The table lists the mean nearest-neighbour distance, band gap and formation energy of 15 crystals of space group P-43m, as calculated with PBE+D3 in SIESTA.

```
crystal   mean nearest-neighbour distance (Å)  band gap (eV)  formation energy (eV/atom)
In4SbP3                                2.6289          0.000                      −0.174
Hg4Te3Se                               2.7555          0.000                      −0.188
GaIn3N4                                2.0709          0.000                      −0.219
AlGa3Sb4                               2.6829          0.215                      −0.171
In3BP4                                 2.2559          0.522                      −0.110
Al3GaSb4                               2.6853          0.534                      −0.176
Cd4TeSe3                               2.6681          0.615                      −0.482
GaIn3P4                                2.4762          0.764                      −0.283
Al3InSb4                               2.7160          0.900                      −0.154
Ga3InN4                                2.0058          0.964                      −0.503
AlIn3P4                                2.4664          1.244                      −0.340
Zn4TeSe3                               2.4847          1.268                      −0.532
Al3InAs4                               2.5087          1.344                      −0.437
Mg4TeSe3                               2.6164          2.346                      −1.170
H4BrN                                  1.2804          4.373                      −0.746
```

Where the formation energy is higher, the band gap is, as a rule, smaller. An exception is formed by Al3InSb4 and GaIn3N4: the formation energy of Al3InSb4 (−0.154 eV/atom) is higher than that of GaIn3N4 (−0.219 eV/atom), yet its band gap (0.900 eV) is larger than that of GaIn3N4 (0.000 eV). A further exception is given by In3BP4 and In4SbP3. The formation energy of In3BP4 (−0.110 eV/atom) is higher than that of In4SbP3 (−0.174 eV/atom), yet the band gap of In3BP4 (0.522 eV) is larger than that of In4SbP3 (0.000 eV).